## A comparison of Debye temperature and formation energy among crystals of space group Amm2

The Debye temperature and formation energy shown below for 17 crystals of space group Amm2 were calculated with PET-MAD-S 1.6, with every run done in UPET 0.3.1.

| crystal | elastic Debye temperature (K) | formation energy (eV/atom) |
|---|---|---|
| Cs4LiAgBi2 | 99.7 | -0.4938 |
| Y2GaIn2As | 199.8 | -0.7242 |
| La3Ga2InPt3 | 201.9 | -1.1008 |
| Ca2InAg | 223.0 | -0.4113 |
| TlSbF8 | 235.4 | -2.2267 |
| In4As3P | 237.7 | -0.3750 |
| AlIn3Sb2P2 | 249.6 | -0.2801 |
| Mg3CdSeS3 | 286.4 | -1.4183 |
| ZrTiGe2 | 308.2 | -0.5290 |
| Li3AgPd2H4 | 323.6 | -0.3172 |
| TaAlRu | 366.7 | -0.4019 |
| TiTaAl3Ag | 436.0 | -0.2276 |
| Mo2SiGe3 | 574.5 | -0.1633 |
| ZrPN3 | 586.6 | -1.0228 |
| ZrTi2NbSi8 | 592.5 | -0.5463 |
| TiNbSi4 | 593.4 | -0.5078 |
| Mg4H7F | 658.2 | -0.6860 |

The highest formation energy in the table, -0.1633 eV/atom, is found for Mo2SiGe3. At the other end, TlSbF8 has the lowest formation energy, -2.2267 eV/atom. Across the table, the formation energy does not follow the Debye temperature in any obvious way. Although the Debye temperature of TlSbF8 (235.4 K) is close to that of In4As3P (237.7 K), their formation energy differs clearly, at -2.2267 eV/atom and -0.3750 eV/atom.